The following table gives 15 point defects in crystals that contain hafnium together with their density of states near the Fermi level and maximum shift of a host atom, as obtained from PBEsol calculations run in VASP.

```
crystal     crystal structure                                                                                        defect  DOS within 0.4 eV of the Fermi level (states/eV per atom)  max. shift of a host atom (Å)
HfVO4                    Cmmm                                                              N interstitial, cell of 25 atoms                                                      0.314                           0.70
HfN                 NiAs type                                                                  Hf vacancy, cell of 35 atoms                                                      0.243                           0.10
HfTi2N3                 P-3m1                                                    N vacancy (next to 6 Ti), cell of 23 atoms                                                      0.406                           0.08
HfNbN2                  P-6m2                                                              O interstitial, cell of 37 atoms                                                      0.298                           0.22
Ba3Sc2HfO9              P-3m1                                                    Ba vacancy (site 1 of 2), cell of 29 atoms                                                      0.949                           0.12
Hf                        hcp                                                             Hf interstitial, cell of 37 atoms                                                      0.929                           0.43
Hf8N5                   P-4m2                                                     N vacancy (site 4 of 4), cell of 25 atoms                                                      0.417                           0.06
ZrHfCN                   R-3m                                              C-on-N antisite (next to 6 Hf), cell of 32 atoms                                                      0.224                           0.02
HfTaN2                  P-6m2                                                              N interstitial, cell of 37 atoms                                                      0.295                           0.28
HfNi2Si2               I4/mmm                                                                  Hf vacancy, cell of 24 atoms                                                      0.585                           0.08
HfTiV2O8                 Cmm2                                                     V vacancy (site 1 of 2), cell of 23 atoms                                                      0.344                           0.31
HfTaSi2                P4/mmm                                                                  Hf vacancy, cell of 31 atoms                                                      0.520                           0.21
ZrHfN2                 P4/mmm  N vacancy (next to 4 Hf and 2 Zr), −0.8% biaxial strain in the (001) plane, cell of 31 atoms                                                      0.330                           0.04
HfMo2             cubic Laves                                                           Mo-on-Hf antisite, cell of 24 atoms                                                      0.638                           0.02
HfNbCN                  P-6m2                                                                  Hf vacancy, cell of 31 atoms                                                      0.260                           0.07
```

- The density of states near the Fermi level is highest for the Ba vacancy in Ba3Sc2HfO9 (0.949 states/eV per atom) and lowest for the C-on-N antisite in ZrHfCN (0.224 states/eV per atom).
- We looked for a connection between maximum shift of a host atom and density of states near the Fermi level in these data but found none that is clear.
- It helps to split the table in two. Of the crystals, 8 contain nitrogen, and their mean density of states near the Fermi level is 0.309 states/eV per atom, whereas the other crystals have a mean of 0.611 states/eV per atom.